Comparing crystals of three elements by refractive index at 193 nm and volume per atom

This step of the workflow collects the refractive index at 193 nm and volume per atom of 16 crystals of three elements, each calculated with r2SCAN using VASP 6.6.1.

| crystal | structure | refractive index at 193 nm | volume per atom (Å³) |
|---|---|---|---|
| Sc2Ge2O7 | C2/m | 2.5 | 12.6 |
| Al8Pt3Ru5 | Pm-3m | 2.4 | 13.4 |
| SrGeO3 | cubic perovskite | 2.3 | 11.1 |
| Ba3CdO4 | Amm2 | 2.1 | 20.1 |
| SrBi2O6 | P-31m | 2.1 | 16.1 |
| VCuO3 | R-3 | 2.1 | 9.9 |
| SrMoO3 | I4/mcm | 2.0 | 12.6 |
| ScCuS2 | I-42d | 2.0 | 20.9 |
| CsPbI3 | Cmcm | 1.8 | 47.0 |
| Ge3Te2Se | I4/mmm | 1.3 | 25.2 |
| Cu4AuSn | C2 | 1.3 | 14.2 |
| Mg2ZnAs2 | P3m1 | 1.2 | 20.0 |
| Ag3Au3Sn2 | Pmn2_1 | 1.1 | 19.1 |
| Ag4TeSe5 | I4/m | 1.1 | 21.9 |
| TiPbS3 | cubic perovskite | 0.9 | 21.6 |
| CdSnSe | Cmme | 0.7 | 26.3 |

Looking at the refractive index at 193 nm column, Sc2Ge2O7 comes out on top with 2.5 and CdSnSe at the bottom with 0.7. In this table, a larger volume per atom mostly goes along with a lower refractive index at 193 nm. One exception is CsPbI3 compared with Ag3Au3Sn2: its volume per atom is larger, 47.0 Å³ against 19.1 Å³, but its refractive index at 193 nm of 1.8 is higher than the 1.1 of Ag3Au3Sn2. Ba3CdO4 and Cu4AuSn also depart from the tendency: the volume per atom is larger for Ba3CdO4 (20.1 Å³) than for Cu4AuSn (14.2 Å³), whereas the refractive index at 193 nm is higher for Ba3CdO4 (2.1) than for Cu4AuSn (1.3). A similar volume per atom does not mean a similar refractive index at 193 nm here. The volume per atom is 20.1 Å³ for Ba3CdO4 and 20.0 Å³ for Mg2ZnAs2, while the refractive index at 193 nm is 2.1 and 1.2. If only the 6 crystals that contain oxygen are considered, the mean refractive index at 193 nm is 2.2. The remaining crystals give a mean of 1.4.